## Transverse speed of sound, bulk modulus and maximum zone-centre phonon frequency without LO shift in crystals that contain lutetium from calculations

I calculated the transverse speed of sound, bulk modulus and maximum zone-centre phonon frequency without LO shift of 13 crystals that contain lutetium with SevenNet-0. The program used was SevenNet 0.13.0. The results are collected in the table.

\begin{tabular}{lrrr}
\hline
crystal & transverse speed of sound (km/s) & bulk modulus (GPa) & max. phonon at Γ, no LO shift (cm⁻¹) \\
\hline
Lu2Hf2O7 (Fd-3m) & 3.120 & 180.59 & 802.03 \\
LuPtBi (P4\_2/mmc) & 1.294 & 93.95 & 134.40 \\
LuSc2AlO6 (R3) & 3.808 & 180.30 & 633.25 \\
LuGaO3 (R-3) & 2.769 & 176.87 & 625.95 \\
Lu3Si5N9O (Pbcm) & 3.984 & 176.44 & 1146.66 \\
Lu2HfSiO7 (Cm) & 2.541 & 119.73 & 965.91 \\
CsLuC2O6 (C2/c) & 1.753 & 38.00 & 1509.71 \\
LuScTa2O8 (P2) & 2.757 & 155.10 & 784.56 \\
LuAl3O6 (R3) & 4.034 & 189.61 & 716.57 \\
Lu2SiGeO7 (Pm) & 2.957 & 104.99 & 964.26 \\
LaLuCO (R3m) & 2.050 & 111.68 & 492.04 \\
LuTaO4 (Cmmm) & 2.979 & 176.60 & 768.42 \\
LuFeAg2O4 (C2/m) & 2.089 & 117.09 & 601.57 \\
\hline
\end{tabular}

LuAl3O6 has a bulk modulus of 189.61 GPa. This is the highest bulk modulus in the table. CsLuC2O6 has the lowest bulk modulus, at 38.00 GPa. The transverse speed of sound and the bulk modulus seem to rise together. There may be exceptions to this.

Comparing Lu2SiGeO7 and Lu2HfSiO7 shows an exception. The transverse speed of sound is higher for Lu2SiGeO7 (2.957 km/s) than for Lu2HfSiO7 (2.541 km/s). The bulk modulus, however, is lower for Lu2SiGeO7 (104.99 GPa) than for Lu2HfSiO7 (119.73 GPa). Lu2SiGeO7 and LuTaO4 have nearly the same transverse speed of sound, 2.957 km/s and 2.979 km/s. Their bulk modulus, however, is clearly different: 104.99 GPa against 176.60 GPa.